**Films with (001) faces and their minimum direct gap and ionisation energy**

The following table contains calculated minimum direct gap and ionisation energy for 11 films with (001) faces. All calculations used PBE and were run in CP2K 2026.2.

| crystal | crystal structure | film | minimum direct gap (eV) | ionisation energy (eV) |
|---|---|---|---|---|
| BaSiN2(001) | Cmce | 3.8 Å | 1.266 | 2.6 |
| MgO(001) | Pm-3n | 6.6 Å | 0.309 | 4.1 |
| SiGe(001) | C2/m | 10.2 Å, H-capped | 1.388 | 4.9 |
| PtSnSe(001) | P2_13 | 6.4 Å | 0.817 | 5.3 |
| ZrHfO4(001) | – | 7 Å, O at the surface | 3.692 | 5.9 |
| SrI2(001) | Pnma | 4.3 Å | 3.506 | 6.4 |
| ScInO3(001) | C2/m | 13.3 Å | 2.594 | 6.5 |
| TeO2(001) | P2_12_12_1 | 13.2 Å | 2.989 | 6.8 |
| TiO2(001) | Pbcn | 9.9 Å | 2.512 | 6.9 |
| ZrGeO4(001) | I4_1/a | 5.3 Å | 3.465 | 7.4 |
| ZnWO4(001) | P2/c | 5.0 Å | 3.882 | 7.8 |

In most cases, a crystal whose ionisation energy is higher also has a minimum direct gap that is larger. The trend does not hold for TiO2(001) and ZrHfO4(001). The ionisation energy is higher for TiO2(001) (6.9 eV) than for ZrHfO4(001) (5.9 eV), but the minimum direct gap of TiO2(001), 2.512 eV, is smaller than the 3.692 eV of ZrHfO4(001). Across the table, the minimum direct gap is largest for ZnWO4(001) (3.882 eV) and smallest for MgO(001) (0.309 eV).